For 10 crystals of space group P2_1/c, the maximum zone-centre phonon frequency without LO shift and refractive index listed here come from calculations with r2SCAN, carried out in the unnamed plane-wave code.

```
crystal,"max. phonon at Γ, no LO shift (cm⁻¹)",long-wavelength refractive index
BaSnS2,290.78,2.5
HfS2,405.34,3.1
MgSc2GeO6,712.95,2.1
ZrO2,747.74,2.2
HfO2,770.42,2.1
SiGeO4,799.86,2.1
ZrSiO4,851.33,2.1
NbSbO4,893.15,2.3
SiO2,1249.36,1.5
CO2,1422.05,1.8
```

- In most cases, the crystals with the higher refractive index turn out to be the ones with the lower maximum zone-centre phonon frequency without LO shift.
- The comparison between NbSbO4 and MgSc2GeO6 breaks the pattern. The refractive index is 2.3 for NbSbO4 and 2.1 for MgSc2GeO6, but the maximum zone-centre phonon frequency without LO shift of NbSbO4, 893.15 cm⁻¹, is higher than the 712.95 cm⁻¹ found for MgSc2GeO6.
- BaSnS2 has the lowest maximum zone-centre phonon frequency without LO shift in the table (290.78 cm⁻¹), and CO2 the highest (1422.05 cm⁻¹).